The following table gathers 18 crystals that contain oxygen, together with their band gaps as calculated at the PBE+D3(BJ) level in CP2K. Before these calculations, all structures were relaxed with a different method, PBEsol. Keep in mind that the mean atomic mass needs no calculation at all: the formula alone determines it.

| crystal | structure | band gap (eV) | mean atomic mass (u) |
|---|---|---|---|
| AgP2HO6 | R32 | 0.00 | 26.7 |
| Na6Se5O | P3 | 0.00 | 45.7 |
| CuAgO4 | Imma | 0.00 | 39.2 |
| Ag2O | Pn-3m | 0.00 | 77.2 |
| CuP2HO6 | R32 | 0.00 | 22.2 |
| GaInO3 | R-3 | 1.76 | 46.5 |
| NaP2HO6 | R32 | 1.77 | 18.2 |
| Li2PbO2 | P2_12_12_1 | 1.87 | 50.6 |
| Sb2O3 | Pccn | 1.97 | 58.3 |
| Bi2O3 | Pccn | 2.19 | 93.2 |
| Na2PbO2 | P2_12_12_1 | 2.19 | 57.0 |
| Zn2SiSnO6 | R3 | 2.33 | 37.4 |
| MgSnO3 | R-3 | 2.81 | 38.2 |
| BaSnO3 | R-3 | 2.89 | 60.8 |
| AlBiO3 | R-3 | 2.96 | 56.8 |
| La2AlGaO6 | P4/mmm | 3.27 | 47.1 |
| Li2HIO | Pnma | 4.46 | 31.6 |
| MgO | rock salt | 4.62 | 20.2 |

A mean band gap of 0.00 eV is found for the 3 crystals that contain silver, against 2.34 eV for all the others. The mean atomic mass and the band gap do not appear to be related in any clear way for these crystals.